Table of minimum direct gap, electron affinity and layer spacing for sheets that contain phosphorus

The table lists the minimum direct gap, electron affinity and layer spacing of 12 sheets that contain phosphorus, calculated with rev-vdW-DF2 in VASP.

```
crystal,form,minimum direct gap (eV),electron affinity (eV),layer spacing (Å)
Ti2Tl2AsPSe10,2 layers,0.913,4.996,5.739
PtSnP2Se6,2 layers,0.826,4.749,6.819
GeSnPCl,2 layers,1.289,4.739,10.560
BP,"parallel, B over B",0.329,4.648,4.075
Ge2PBr,2 layers,1.187,4.507,11.008
AlPN2,2 layers,1.930,4.435,6.631
SnPS3,2 layers,1.734,4.303,6.408
CdSnP2S6,3 layers,1.607,4.274,6.455
ZnPS3,2 layers,2.432,4.172,6.446
SiP,2 layers,1.595,4.159,6.781
MgSnP2S6,2 layers,2.257,4.090,6.544
SnPHO3,2 layers,3.955,2.523,6.101
```

Of the crystals listed, SnPHO3 has the largest minimum direct gap, at 3.955 eV, and BP the smallest, at 0.329 eV. As a rule, the minimum direct gap is smaller where the electron affinity is larger, with some exceptions. AlPN2 runs against this: its electron affinity is larger than that of SiP (4.435 eV against 4.159 eV), yet its minimum direct gap is larger (1.930 eV against 1.595 eV).